The following table lists 8 crystals that contain yttrium together with their density, volume per atom, Young's modulus and bulk modulus, values that were obtained from PET-OMAD-S calculations carried out in UPET.

```
crystal      structure  density (g/cm³)  volume per atom (Å³)  Young's modulus (GPa)  bulk modulus (GPa)
SrYPb6           Fm-3m            10.19                 28.92                   45.6                45.6
YTe        zinc blende             4.64                 38.74                   60.1                38.9
Y3Al4Ni          Im-3m             4.43                 20.30                   78.8                69.2
YIn2Cu3O6         C2/m             5.93                 14.13                   86.7               127.9
YCu          CsCl type             6.31                 20.07                   87.5                72.4
YSc2In3N6         I4mm             6.76                 12.43                  269.3               176.8
YSc3InN5            Cm             5.63                 12.05                  294.7               184.6
YScAlN3           P2/c             4.97                 11.29                  308.2               190.5
```

Of all the crystals listed, YScAlN3 shows the highest Young's modulus (308.2 GPa), while the lowest Young's modulus belongs to SrYPb6 (45.6 GPa). On the whole, crystals with a larger volume per atom tend to have a lower Young's modulus, although the tendency is not without exceptions.

YTe runs against this tendency: its volume per atom of 38.74 Å³ is larger than that of SrYPb6 (28.92 Å³), yet its Young's modulus, 60.1 GPa, is higher than the 45.6 GPa found for SrYPb6. Taken as a group, the 3 crystals that contain scandium show a mean Young's modulus of 290.7 GPa, compared with 71.7 GPa for the others.